# Results for crystals that contain platinum: density and volume per atom

Below you find the density and volume per atom for 10 crystals that contain platinum. The numbers are calculated values. We used PBEsol in VASP 6.6.1.

```
crystal             density (g/cm³)  volume per atom (Å³)
PtSe2 (fluorite)               9.83                  19.9
PtS (P4_2/mmc)                10.30                  18.3
Pt3Ir (Cu3Au type)            21.84                  14.8
MnPt3 (Cu3Au type)            18.29                  14.5
PtSb (R-3m)                   12.87                  20.4
Pt3Sn (Cu3Au type)            18.17                  16.1
CdPt3C (Pm-3m)                16.19                  14.6
Pt3Mo (Cu3Au type)            18.85                  15.0
LaInPt4 (F-43m)               15.43                  18.6
Au2PtSb2 (P-3m1)              12.81                  21.6
```

The volume per atom and the density mostly move in opposite directions here. Where the volume per atom is larger, the density is usually lower. Pt3Ir and MnPt3 break the pattern. Pt3Ir has the larger volume per atom, at 14.8 Å³ against 14.5 Å³. Its density, 21.84 g/cm³, is higher than the 18.29 g/cm³ of MnPt3.

Compare mean atomic masses: 194.4 u for Pt3Ir and 160.0 u for MnPt3. The heavier atoms of Pt3Ir explain why it is denser than MnPt3, although its volume per atom is larger. Since density is mean atomic mass divided by volume per atom, nothing else is needed. PtSb and PtS are another exception. PtSb has the larger volume per atom (20.4 Å³ against 18.3 Å³). Yet its density is higher: 12.87 g/cm³ against 10.30 g/cm³. It may seem odd that PtSb is denser than PtS, since its volume per atom is larger. The answer lies in the masses. The mean atomic mass of PtSb is 158.4 u, and that of PtS is 113.6 u. Density divides mass by volume, so the higher mass wins. A similar volume per atom does not mean a similar density. Pt3Ir and CdPt3C show this: 14.8 Å³ and 14.6 Å³ for the volume per atom, but 21.84 g/cm³ and 16.19 g/cm³ for the density.